Maximum gap near the Fermi level and substitution energy for a set of chlorine-doped crystals that contain sulfur

The table covers 7 chlorine-doped crystals that contain sulfur. Their maximum gap near the Fermi level and substitution energy were not measured but calculated, using r2SCAN as implemented in VASP.

```
crystal      crystal structure                      defect  max. gap near the Fermi level (eV)  substitution energy (eV)
ZnS                zinc blende  Cl-doped, cell of 32 atoms                                2.57                      2.06
CdCu2SiS4               Pmn2_1  Cl-doped, cell of 32 atoms                                1.17                      1.79
Zn2CdS3                  I-4m2  Cl-doped, cell of 30 atoms                                2.00                      1.40
ZnHgS2                  P6_3mc  Cl-doped, cell of 32 atoms                                0.70                      0.68
Cd8Se3S5                  P3m1  Cl-doped, cell of 48 atoms                                1.02                      0.55
In2Ag2Se3S                  C2  Cl-doped, cell of 32 atoms                                0.47                      0.54
Mg3Pb4Se4S3                R3m  Cl-doped, cell of 42 atoms                                0.38                     -0.31
```

Where the maximum gap near the Fermi level was larger, the substitution energy was mostly higher too. Not every pair followed it. Cl-doped Zn2CdS3 had a larger maximum gap near the Fermi level than Cl-doped CdCu2SiS4 (2.00 eV against 1.17 eV), but a substitution energy of 1.40 eV, which was lower than the 1.79 eV of Cl-doped CdCu2SiS4. The mean maximum gap near the Fermi level was 1.76 eV for the 3 crystals that contain zinc and 0.76 eV for the rest. At the two ends of the range of maximum gap near the Fermi level stood Cl-doped ZnS with 2.57 eV and Cl-doped Mg3Pb4Se4S3 with 0.38 eV.

The defects were neutral, and their energies are for atoms exchanged with the pure elements.